The band gap and ionisation energy of 13 films with (100) faces that contain carbon appear in the table that follows. They come from calculations with PBEsol, carried out in VASP.

| crystal | crystal structure | film | band gap (eV) | ionisation energy (eV) |
|---|---|---|---|---|
| Si2Ge3C(100) | Imm2 | 3.6 Å | 0.2 | 4.6 |
| Si3GeC2(100) | C2 | 5.0 Å | 0.2 | 4.3 |
| Ge5C(100) | I-4m2 | 5.6 Å, H-capped | 0.2 | 4.0 |
| Si4C(100) | I-4m2 | 3.5 Å | 0.2 | 4.6 |
| Si2GeC(100) | Pmn2_1 | 8.4 Å | 0.3 | 4.8 |
| Si3C(100) | Pmn2_1 | 10.0 Å | 0.4 | 4.9 |
| Si9C(100) | Imm2 | 3.7 Å | 0.7 | 5.2 |
| RbAsC2N2(100) | – | 9 Å, As at the surface | 2.3 | 4.7 |
| RbPC2N2(100) | – | 9 Å, P at the surface | 2.8 | 5.2 |
| KC(100) | Immm | 4.7 Å | 2.8 | 3.6 |
| KLaC2O6(100) | Pmn2_1 | 5.1 Å | 3.6 | 5.9 |
| Li2CN2(100) | I4/mmm | 3.7 Å | 3.6 | 5.0 |
| RbC2N3(100) | Pbcm | 8.6 Å | 4.5 | 6.3 |

As a general tendency, where the band gap is larger, the ionisation energy is higher too. This does not hold for every pair. Although the band gap of KC(100) (2.8 eV) is larger than that of Si2GeC(100) (0.3 eV), the ionisation energy of KC(100) is lower: 3.6 eV against 4.8 eV. The ionisation energy is highest for RbC2N3(100) (6.3 eV) and lowest for KC(100) (3.6 eV).